Listed below are 15 crystals that contain silver together with their mean nearest-neighbour distance and density, as calculated with MACE-MPA-0 in MACE 0.3.16. The mean atomic mass is not a result of the calculations. It follows directly from the chemical formula.

| crystal | structure | mean nearest-neighbour distance (Å) | mean atomic mass (u) | density (g/cm³) |
|---|---|---|---|---|
| Cs3AgO | P6_3/mmc | 3.10 | 104.52 | 4.16 |
| AlAgSeS | Cc | 2.40 | 61.47 | 4.32 |
| AlCd2AgTe4 | Pm | 2.73 | 108.76 | 5.25 |
| Mn2AlAgO6 | P4/mmm | 2.03 | 34.07 | 5.36 |
| Al2CuAgO4 | P-6m2 | 1.94 | 36.17 | 5.50 |
| CrAgSeS | R3m | 2.47 | 67.72 | 5.56 |
| Ag2Te | Cmce | 2.92 | 114.45 | 7.72 |
| AlCu2Ag | P4mm | 2.58 | 65.49 | 7.75 |
| In3Ni2Ag | Cmmm | 2.69 | 94.95 | 8.12 |
| TmYAg2 | Heusler | 3.14 | 118.39 | 8.26 |
| InCu2Ag | F-43m | 2.75 | 87.45 | 9.07 |
| CoCu2Ag | Cmmm | 2.65 | 73.47 | 9.12 |
| Co4AgRh | P-6 | 2.53 | 74.42 | 9.60 |
| CuAg3Au8 | C222 | 2.72 | 163.58 | 13.37 |
| Ta2Ag | CdI2 type | 2.70 | 156.59 | 14.54 |

The mean nearest-neighbour distance and the mean atomic mass broadly go together: where the mean nearest-neighbour distance is larger, the mean atomic mass is usually higher as well. One exception is Cs3AgO: its mean nearest-neighbour distance of 3.10 Å is larger than that of CuAg3Au8 (2.72 Å), but its mean atomic mass, 104.52 u, is lower than the 163.58 u of CuAg3Au8.